### Computed values of band gap and mean nearest-neighbour distance across crystals that contain caesium

The table below lists the band gap and mean nearest-neighbour distance of 7 crystals that contain caesium, calculated with PBE in GPAW.

| crystal | band gap (eV) | mean nearest-neighbour distance (Å) |
|---|---|---|
| Cs2SnI3Cl3 (Fmm2) | 0.8 | 2.97 |
| Cs3KAg2BiSb (Pm) | 0.9 | 3.31 |
| CsK3Cl4 (Pm-3m) | 4.6 | 3.30 |
| CsTiCl3 (P6_3/mmc) | 0.0 | 2.75 |
| CsSnF3 (cubic perovskite) | 1.7 | 2.60 |
| Cs2RbBiH6 (Fm-3m) | 2.0 | 2.52 |
| CsCu3S2 (P-3m1) | 1.8 | 2.43 |

No crystal in the table exceeds the mean nearest-neighbour distance of Cs3KAg2BiSb, which is 3.31 Å, and none falls below that of CsCu3S2, which is 2.43 Å. For the crystals listed, the band gap gives no reliable indication of the mean nearest-neighbour distance.

Measured band gaps are typically larger than those calculated with PBE. Whether all of these crystals can actually be prepared is not determined by the calculations, and several of them exist only on paper.